**On the density and band gap of crystals that contain cadmium**

The following table gives the calculated density and band gap of 8 crystals that contain cadmium. The calculations were carried out with r2SCAN in the unnamed plane-wave code. The mean atomic mass given in the table is not a result of the calculations but follows directly from the formula.

\begin{tabular}{lrrrr}
\hline
crystal & structure & density (g/cm³) & band gap (eV) & mean atomic mass (u) \\
\hline
CdZnS2 & R3m & 4.489 & 1.8 & 60.48 \\
ZnCdHgO3 & C2/m & 8.922 & 0.7 & 71.06 \\
CdCu2GeSe4 & I-42m & 5.645 & 0.2 & 78.50 \\
Cd3TeS2 & P-3m1 & 6.431 & 0.0 & 88.16 \\
CdAu2SiTe4 & I-42m & 7.018 & 0.0 & 130.60 \\
Zn2Cd2HgS5 & R3m & 5.153 & 1.1 & 71.65 \\
CdSbS2Br & C2/m & 4.973 & 1.9 & 75.64 \\
Mg2ZnCdO4 & Pm & 4.696 & 1.7 & 36.30 \\
\hline
\end{tabular}

The band gap tends to be smaller where the density is higher. Comparison of ZnCdHgO3 with Cd3TeS2 shows a departure from this pattern. The density of ZnCdHgO3 is higher (8.922 g/cm³ compared with 6.431 g/cm³), whereas its band gap is larger (0.7 eV compared with 0.0 eV).

Some of these crystals exist only on paper, and calculations of this kind do not show which of them can be made.